## Calculated volume per atom, formation energy and density for crystals that contain gold

In the following table, 8 crystals that contain gold are compared by their volume per atom, formation energy and density. These values come from calculations with AM05 in SIESTA. The mean atomic mass in the table is not a result of the calculations. It follows directly from the formula of each crystal.

```
crystal            mean atomic mass (u)  volume per atom (Å³)  formation energy (eV/atom)  density (g/cm³)
Au3Sn (P-6m2)                       177                  19.0                        0.08            15.48
Cd2AgAuPb2 (F222)                   157                  23.2                        0.00            11.28
InAuSb2 (C2/m)                      139                  24.5                        0.02             9.42
Ag2AuSn (P-6m2)                     133                  19.0                        0.07            11.61
InAg2Au (P-3m1)                     132                  18.4                        0.02            11.91
RbAu3PBr (P3m1)                     131                  28.4                       −0.23             7.67
NiAu (R-3m)                         128                  13.9                        0.25            15.28
InAg9AuBi (P3m1)                    124                  18.3                        0.00            11.30
```

The highest formation energy is found for NiAu and the lowest for RbAu3PBr, with values of 0.25 eV/atom and −0.23 eV/atom. As a rough trend, the formation energy is higher for crystals whose density is higher. An exception is InAg9AuBi: its density is higher than that of InAuSb2 (11.30 g/cm³ against 9.42 g/cm³), yet its formation energy is lower (0.00 eV/atom against 0.02 eV/atom).